**Effective electron mass and effective hole mass of crystals of space group R-3m**

This table holds calculated effective electron mass and effective hole mass for 15 crystals of space group R-3m. The method was r2SCAN, run in VASP. The structures were relaxed beforehand with PBE. One column is different: the mean atomic mass is taken from the formula, not from the calculations.

| crystal | electron mass (mₑ) | hole mass (mₑ) | mean atomic mass (u) |
|---|---|---|---|
| Li4AgCl5 | 0.78 | 3.04 | 31 |
| BaMgC2O6 | 0.92 | 1.86 | 28 |
| Mg2Zn3O5 | 0.28 | 1.25 | 32 |
| MgZnO2 | 0.29 | 1.12 | 30 |
| Li4AgI5 | 0.66 | 1.02 | 77 |
| SiGe5N8 | 0.40 | 0.77 | 36 |
| Zr3Hf2O10 | 1.14 | 0.73 | 53 |
| YGaN2 | 0.44 | 0.72 | 47 |
| Zr3PtS8 | 0.44 | 0.69 | 60 |
| ZrSi5N8 | 0.50 | 0.65 | 25 |
| ScGaN2 | 0.53 | 0.63 | 36 |
| TiSi5N8 | 0.71 | 0.59 | 21 |
| Sc8AlGaN10 | 0.32 | 0.55 | 30 |
| Ba2TeO | 0.45 | 0.52 | 105 |
| ScInN2 | 0.72 | 0.43 | 47 |

Knowing the effective electron mass of a crystal here does not help to guess its effective hole mass.